Crystals of three elements: mean nearest-neighbour distance, maximum zone-centre phonon frequency without LO shift, minimum optical phonon frequency and minimum direct gap

For 8 crystals of three elements the mean nearest-neighbour distance, maximum zone-centre phonon frequency without LO shift, minimum optical phonon frequency and minimum direct gap were computed with r2SCAN, using VASP, and the results are listed below.

```
crystal           mean nearest-neighbour distance (Å)  max. phonon at Γ, no LO shift (cm⁻¹)  min. optical phonon at Γ (cm⁻¹)  minimum direct gap (eV)
KBiF4 (R-3m)                                     2.38                                428.60                               71                      5.2
TaAlO4 (Cmmm)                                    1.94                                862.20                              109                      2.3
K2Sn2O3 (R-3m)                                   2.31                                720.01                              −46                      1.3
Al5GaSb6 (P-4m2)                                 2.67                                342.71                               44                      1.3
YSc4N5 (C2/m)                                    2.24                                627.37                              179                      1.2
Pb2TeS (R-3m)                                    3.08                                166.52                               16                      0.9
Pb3Se2S (P-3m1)                                  3.04                                202.44                               33                      0.7
Y2Sc3N5 (I4/mmm)                                 2.25                                653.06                              127                      0.5
```

The largest mean nearest-neighbour distance in the table belongs to Pb2TeS (3.08 Å), and the smallest to TaAlO4 (1.94 Å). If you compare maximum zone-centre phonon frequencies without LO shift and mean nearest-neighbour distances, the crystals with the higher maximum zone-centre phonon frequencies without LO shift mostly have the smaller mean nearest-neighbour distances. K2Sn2O3 goes against this. Its maximum zone-centre phonon frequency without LO shift is higher than that of YSc4N5 (720.01 cm⁻¹ against 627.37 cm⁻¹), yet its mean nearest-neighbour distance is larger (2.31 Å against 2.24 Å).

In the table of phonon frequencies, a negative value stands for an imaginary frequency. When one appears, the structure is not stable in this form.